**The mean nearest-neighbour distance and effective hole mass of crystals that contain tin**

The table below holds the mean nearest-neighbour distance and effective hole mass of 9 crystals that contain tin, obtained from r2SCAN calculations performed in VASP.

| crystal | mean nearest-neighbour distance (Å) | hole mass (mₑ) |
|---|---|---|
| Ti4PdPt3SiSn3 (R3m) | 2.601 | 0.73 |
| ZrSnSe2S2 (P-4) | 2.466 | 1.50 |
| Si10GeSn (Pm) | 2.375 | 0.26 |
| Hf2TiSnPb4O12 (I4mm) | 2.083 | 0.62 |
| ZnSnO3 (R32) | 2.031 | 1.66 |
| SiSn3O8 (C2) | 1.892 | 2.22 |
| SnSiO4 (I4_1md) | 1.808 | 1.41 |
| TiSiSn2O8 (P3m1) | 1.738 | 3.06 |
| SnH5CI3N2 (Amm2) | 1.689 | 0.12 |

TiSiSn2O8 has the largest effective hole mass in the table at 3.06 mₑ, while SnH5CI3N2 has the smallest at 0.12 mₑ. The mean nearest-neighbour distance and the effective hole mass show no clear relation in this table. Averaged over the 5 crystals that contain oxygen, the effective hole mass is 1.79 mₑ. The remaining crystals average 0.65 mₑ. Some of the crystals considered here are hypothetical, and calculations of this type cannot show whether they can be prepared.